Listed are 14 films that contain gallium with their band gap and electron affinity, as calculated by LDA in GPAW. All calculations were performed on structures relaxed with PBEsol.

| crystal | crystal structure | film | band gap (eV) | electron affinity (eV) |
|---|---|---|---|---|
| Ga2O3(0001) | R-3c | 6.7 Å | 3.2 | 4.4 |
| ZnGa2S3O(101) | – | 9 Å, O at the surface | 2.2 | 4.5 |
| Ga2AsN(11-20) | P3m1 | 3.6 Å | 2.0 | 3.4 |
| GaN(10-10) | wurtzite | 5.5 Å | 2.0 | 4.1 |
| GaInO3(100) | C2/m | 6.4 Å | 1.9 | 5.2 |
| CsGaSe3(010) | P2_1/c | 12.8 Å | 1.8 | 2.8 |
| GaP(11-20) | wurtzite | 7.7 Å | 1.7 | 4.0 |
| GaTlAsP(11-20) | P3m1 | 4.1 Å | 1.6 | 3.9 |
| AgGaS2(110) | I-42d | 16.0 Å | 1.3 | 4.7 |
| GaAlAs2(11-20) | – | 8 Å, As at the surface | 1.0 | 4.4 |
| AlGa2As2P(010) | Imm2 | 11.9 Å | 0.9 | 4.3 |
| CaLiGaAs2(11-20) | P3m1 | 6.2 Å | 0.7 | 3.9 |
| Al2GaSb3(010) | Imm2 | 19.6 Å | 0.6 | 4.1 |
| GaAlN2(110) | – | 10 Å, Al at the surface | 0.6 | 4.2 |

No clear relation between the electron affinity and the band gap is found in this table.